Calculated mean nearest-neighbour distance and net spin moment per atom of single layers

All mean nearest-neighbour distance and net spin moment per atom values for the 10 single layers below were calculated in the unnamed plane-wave code at the r2SCAN level.

```
crystal,mean nearest-neighbour distance (Å),net moment per atom (μB)
CoPd5I2,2.705,0.463
MnBr2,2.695,1.667
CoPd5Br2,2.684,0.561
CoPd5Cl2,2.609,0.590
CoBr2,2.589,1.000
CrIO,2.218,1.000
V2Br3F3,2.190,0.500
VBrO,2.151,0.667
CrOF,1.951,1.000
NiCuO4,1.851,0.167
```

Among the entries, MnBr2 has the largest net spin moment per atom at 1.667 μB, while NiCuO4 has the smallest, at 0.167 μB. No evident connection between the mean nearest-neighbour distance and the net spin moment per atom emerges from these data. MnBr2 and CoPd5Br2 nearly match in mean nearest-neighbour distance, at 2.695 Å and 2.684 Å, but not in net spin moment per atom, where they give 1.667 μB and 0.561 μB.